Density of states near the Fermi level, work function and surface energy across films with (100) faces that contain tungsten

The rows hold 11 films with (100) faces that contain tungsten. Their density of states near the Fermi level, work function and surface energy are calculated values, obtained with LDA in VASP.

| crystal | crystal structure | film | DOS within 0.2 eV of the Fermi level (states/eV per atom) | work function (eV) | surface energy (J/m²) |
|---|---|---|---|---|---|
| NbWO4(100) | Cmmm | 10.4 Å | 0.48 | 4.79 | 1.9 |
| Al2W(100) | Cmmm | 7.3 Å | 0.77 | 4.66 | 2.0 |
| WMoN2(100) | Pnnm | 9.8 Å | 0.47 | 4.81 | 2.5 |
| W3Si4Ge2(100) | C2/m | 11.8 Å | 0.42 | 4.91 | 2.6 |
| WMoSi4(100) | C2/m | 15.6 Å | 0.30 | 4.63 | 2.8 |
| Nb2W2Mo(100) | C2/m | 12.9 Å | 0.62 | 3.88 | 3.1 |
| NbW(100) | Cmmm | 8.0 Å | 0.97 | 4.19 | 3.6 |
| W3Mo2(100) | C2/m | 12.8 Å | 0.73 | 4.63 | 3.8 |
| TaWMo(100) | Fmm2 | 7.9 Å | 0.95 | 4.37 | 3.9 |
| TaW(100) | Cmmm | 9.6 Å | 1.18 | 4.30 | 3.9 |
| TaW5(100) | P2/m | 10.9 Å | 0.78 | 4.41 | 4.1 |

- Sort the rows by work function, and the density of states near the Fermi level mostly falls.
- Exceptions exist. Take TaWMo(100): its work function, 4.37 eV, is larger than that of Nb2W2Mo(100), 3.88 eV. Yet its density of states near the Fermi level, 0.95 states/eV per atom, is higher than that of Nb2W2Mo(100), 0.62 states/eV per atom.
- No crystal in the table exceeds TaW(100) in density of states near the Fermi level, at 1.18 states/eV per atom. None falls below WMoSi4(100), at 0.30 states/eV per atom.